I computed band gap and electron affinity for 6 films that contain chlorine with PBEsol+D3(BJ), using GPAW 26.7.0. The results are in the table. Structural relaxation was done separately, with PBE.

```
crystal,crystal structure,film,band gap (eV),electron affinity (eV)
BaPbCl4(110),–,"10 Å, Pb at the surface",3.49,3.4
BiSeCl(010),Pnma,8.3 Å,1.97,3.6
LiCuCl2(11-20),P3m1,7.8 Å,2.14,2.6
BaCl2(110),–,"10 Å, Ba at the surface",4.78,1.5
BaCaCl4(110),–,"10 Å, Ca at the surface",4.34,2.2
BaSrCl4(110),–,"10 Å, Sr at the surface",4.53,1.9
```

BiSeCl(010) has the largest electron affinity in the table, 3.6 eV. BaCl2(110) has the smallest, 1.5 eV. The band gap and the electron affinity tend to move in opposite directions here. One exception: BaPbCl4(110) has a larger band gap than LiCuCl2(11-20), 3.49 eV against 2.14 eV, but its electron affinity is larger, 3.4 eV against 2.6 eV.